# Calculated defect formation energy, outward shift of the neighbours and maximum shift of a host atom of point defects in crystals that contain sulfur

The table lists the defect formation energy, outward shift of the neighbours and maximum shift of a host atom of 8 point defects in crystals that contain sulfur. All values were calculated with PBE+D3(BJ) in VASP.

```
crystal     crystal structure                                                                      defect  defect formation energy (eV)  mean outward shift of neighbours (Å)  max. shift of a host atom (Å)
Ta3NbS8                  Imm2                                  Ta vacancy (site 1 of 2), cell of 23 atoms                         5.865                                  0.03                            0.1
TaNbSeS3                 P3m1                                                Ta vacancy, cell of 23 atoms                         4.240                                  0.05                            0.5
WMo3Se2S6                P3m1                                  Se vacancy (next to 3 W), cell of 35 atoms                         2.682                                 -0.06                            0.1
Nb2W2Se3S5               P3m1                                  Se vacancy (site 1 of 3), cell of 35 atoms                         2.417                                  0.15                            0.4
Pt3Se4S2                P-3m1                  Se-on-Pt antisite (next to 3 S and 3 Se), cell of 36 atoms                         1.679                                  0.13                            0.2
ReWMo2S8                 Pmm2                           Re-on-Mo antisite (site 1 of 2), cell of 24 atoms                         1.581                                 -0.01                            0.1
Sb2S3                    R-3m      Sb vacancy, +1.5% biaxial strain in the (0001) plane, cell of 34 atoms                         1.187                                  0.10                            0.2
HfSeS                    P3m1  S-on-Se antisite, +1% biaxial strain in the (0001) plane, cell of 27 atoms                        -0.508                                 -0.02                            0.0
```

There is a trend between the outward shift of the neighbours and the maximum shift of a host atom. Crystals with a larger outward shift of the neighbours mostly show a larger maximum shift of a host atom. The Se-on-Pt antisite in Pt3Se4S2 and the Ta vacancy in TaNbSeS3 break the pattern. The outward shift of the neighbours is 0.13 Å for the Se-on-Pt antisite in Pt3Se4S2 and 0.05 Å for the Ta vacancy in TaNbSeS3. The maximum shift of a host atom is 0.2 Å for the Se-on-Pt antisite in Pt3Se4S2 and 0.5 Å for the Ta vacancy in TaNbSeS3, so that of the Se-on-Pt antisite in Pt3Se4S2 is smaller. Of all crystals here, the Se vacancy in Nb2W2Se3S5 has the largest outward shift of the neighbours, with 0.15 Å. At the other end is the Se vacancy in WMo3Se2S6, with -0.06 Å.